### The volume per atom and density of crystals of space group R-3m that contain cobalt

This table gives calculated values of the volume per atom and density for 9 crystals of space group R-3m that contain cobalt. The calculations were carried out with PBE in the unnamed plane-wave code. The mean atomic mass is not a result of the calculations. It follows directly from the chemical formula.

```
crystal,volume per atom (Å³),density (g/cm³),mean atomic mass (u)
CoH4,5.6,3.76,13
CoSi,11.1,6.49,44
CoPdO2,10.6,7.77,49
Fe2Co3,11.4,8.42,58
Co,10.7,9.12,59
CoSn,16.5,8.93,89
Co7W6,12.8,15.11,117
CoAu,14.8,14.38,128
CoRe2,13.6,17.50,144
```

The values of volume per atom span the interval between CoH4, at 5.6 Å³, and CoSn, at 16.5 Å³. In general, the mean atomic mass is higher where the volume per atom is larger, with some exceptions. The comparison of CoSn with CoRe2 runs against this pattern. Although CoSn has a larger volume per atom (16.5 Å³ versus 13.6 Å³), its mean atomic mass of 89 u is lower than that of CoRe2 (144 u).